### Crystals of space group R3m and their calculated band gaps

We consider 6 crystals of space group R3m. Their band gaps, given in the table, are results of WC calculations carried out in SIESTA 5.4.2. It should be mentioned that the crystal structures had been relaxed with PBE before these values were calculated. The mean atomic mass in the table is not a result of the calculations. It follows directly from the chemical formula. Measured band gaps are usually larger than those calculated with WC.

```
crystal,band gap (eV),mean atomic mass (u)
Si4GeC5,1.84,25
Si4SnC5,0.98,29
Si4PbC5,0.32,38
HfSiC2,1.18,58
GaInAs2,0.00,84
Ga3In2Sb5,0.00,105
```

On the whole, crystals with a higher mean atomic mass have a smaller band gap. The tendency does not hold in every case. Compare HfSiC2 and Si4SnC5: the former has the higher mean atomic mass (58 u against 29 u), but its band gap is larger (1.18 eV against 0.98 eV).